## Table of mean nearest-neighbour distance, surface energy, ionisation energy and band gap for films with (001) faces

The table below lists 9 films with (001) faces with their mean nearest-neighbour distance, surface energy, ionisation energy and band gap, all calculated with PBEsol in the unnamed plane-wave code.

```
crystal         crystal structure    film  mean nearest-neighbour distance (Å)  surface energy (J/m²)  ionisation energy (eV)  band gap (eV)
Ba2CuP2O8(001)               C2/m   6.6 Å                                 1.73                   0.32                    5.02           0.51
PbTe(001)               rock salt   9.7 Å                                 3.13                   0.27                    4.55           0.78
CaC2(001)                  I4/mmm   9.5 Å                                 1.68                   0.72                    6.07           1.56
HfTiO4(001)                  P2/c  10.1 Å                                 1.94                   1.18                    6.09           2.24
SiGeN2O(001)                 P2_1   4.8 Å                                 1.70                   1.54                    6.56           2.49
GdScO3(001)                  Pnma  10.9 Å                                 2.09                   1.40                    5.58           2.85
LaScO3(001)                  Pnma   8.5 Å                                 2.11                   1.23                    5.71           3.55
LiAlO2(001)              P4_12_12  11.0 Å                                 1.77                   1.70                    6.35           3.87
NaMgF3(001)                  Pnma  10.7 Å                                 2.02                   0.67                    7.98           5.90
```

For the band gap, the range runs from 0.51 eV for Ba2CuP2O8(001) up to 5.90 eV for NaMgF3(001). Broadly speaking, the crystals whose ionisation energy is higher are also the ones whose band gap is larger. The trend does not hold for CaC2(001) and GdScO3(001). The ionisation energy is 6.07 eV for CaC2(001) and 5.58 eV for GdScO3(001), while the band gap is 1.56 eV for CaC2(001), which is smaller than the 2.85 eV of GdScO3(001).